For 7 crystals that contain lead, the band gap and effective electron mass were calculated with PBEsol, using GPAW, and are summarised in the table. Structures relaxed previously with r2SCAN were used for these calculations. Unlike the other values, the mean atomic mass was not calculated but taken from the formula.

\begin{tabular}{lrrrr}
\hline
crystal & structure & band gap (eV) & mean atomic mass (u) & electron mass (mₑ) \\
\hline
Nb2SnPb3O9 & Pm & 1.8 & 71 & 1.6 \\
ZrSnPb2O6 & Pmm2 & 2.6 & 72 & 0.3 \\
Mg5PbTe2Se4 & Cm & 1.7 & 75 & 0.5 \\
SnPbBr2F2 & P4mm & 2.0 & 87 & 0.4 \\
TaPb2BiO6 & Pmm2 & 1.3 & 90 & 0.6 \\
Cd2PbSe3 & P3m1 & 0.8 & 111 & 0.2 \\
CdPbTe2 & P3m1 & 0.8 & 144 & 0.3 \\
\hline
\end{tabular}

Crystals with a larger band gap tend to have a lower mean atomic mass, though not without exceptions. The tendency does not hold for ZrSnPb2O6 compared with Nb2SnPb3O9. With band gap values of 2.6 eV and 1.8 eV, their mean atomic masses are 72 u and 71 u, so the mean atomic mass of ZrSnPb2O6 is higher.